### Formation energy, effective electron mass and mean nearest-neighbour distance of crystals that contain magnesium

Calculated formation energy, effective electron mass and mean nearest-neighbour distance for 11 crystals that contain magnesium. Method revPBE, program SIESTA 5.4.2.

| crystal | structure | formation energy (eV/atom) | electron mass (mₑ) | mean nearest-neighbour distance (Å) |
|---|---|---|---|---|
| Mg2Hg2TeSe3 | Cm | -0.74 | 0.085 | 2.70 |
| Mg2Zn2TeSe3 | Cm | -0.86 | 0.144 | 2.60 |
| Mg3Cd2Te3Se2 | Cm | -0.81 | 0.151 | 2.71 |
| Mg2ZnCdSe4 | Pm | -0.97 | 0.155 | 2.58 |
| Mg2ZnCd3O6 | C2/m | -1.52 | 0.168 | 2.24 |
| Mg3ZnCd2O6 | C2/m | -1.78 | 0.215 | 2.17 |
| Mg6TeS5 | P3m1 | -1.31 | 0.256 | 2.52 |
| Mg4ZnO5 | I4/m | -2.38 | 0.305 | 2.15 |
| MgZnSi2O6 | Cm | -2.14 | 0.334 | 1.79 |
| MgSiO3 | C2/m | -2.40 | 0.368 | 1.80 |
| MgZnF4 | Cmmm | -2.94 | 0.509 | 2.07 |

Where the formation energy is higher, the effective electron mass is mostly smaller. Counterexample: formation energy of Mg3Cd2Te3Se2 is higher than that of Mg2Zn2TeSe3 (-0.81 eV/atom, -0.86 eV/atom), yet the effective electron mass of Mg3Cd2Te3Se2 is larger (0.151 mₑ, 0.144 mₑ). 4 crystals contain selenium. Their mean formation energy is -0.84 eV/atom, against -2.07 eV/atom for the rest.